## Table of calculated volume per atom and density: crystals that contain caesium

Using UPET with PET-OMAD-S, we calculated the volume per atom and density of 8 crystals that contain caesium. The table summarizes the values. No calculation was needed for the mean atomic mass, since it follows from the formula.

| crystal | volume per atom (Å³) | density (g/cm³) | mean atomic mass (u) |
|---|---|---|---|
| CsKAgBiI6 (F-43m) | 42.19 | 4.9 | 125.0 |
| CsRb (CsCl type) | 96.35 | 1.9 | 109.2 |
| CsCd4P3 (R-3m) | 25.28 | 5.5 | 84.4 |
| CsBiO3 (cubic perovskite) | 16.11 | 8.0 | 78.0 |
| CsKAgAuCl6 (F-43m) | 25.76 | 4.4 | 69.0 |
| Cs2LiLaCl6 (Fm-3m) | 29.74 | 3.5 | 62.4 |
| Cs2GaCuCl6 (P-3m1) | 26.48 | 3.8 | 61.2 |
| Cs2RbInF6 (Fm-3m) | 21.02 | 4.6 | 58.0 |

In most cases, a higher density goes together with a smaller volume per atom. Comparing CsKAgBiI6 with CsKAgAuCl6 shows an exception. The density of CsKAgBiI6 is higher (4.9 g/cm³ against 4.4 g/cm³), while its volume per atom is larger (42.19 Å³ against 25.76 Å³). Although the atoms of CsKAgBiI6 take up more room than those of CsKAgAuCl6, CsKAgBiI6 is the denser crystal. Density is the mean atomic mass over the volume per atom, and the mean atomic mass of CsKAgBiI6 (125.0 u) is enough above that of CsKAgAuCl6 (69.0 u) to account for the difference. The density ranges from 1.9 g/cm³ for CsRb to 8.0 g/cm³ for CsBiO3.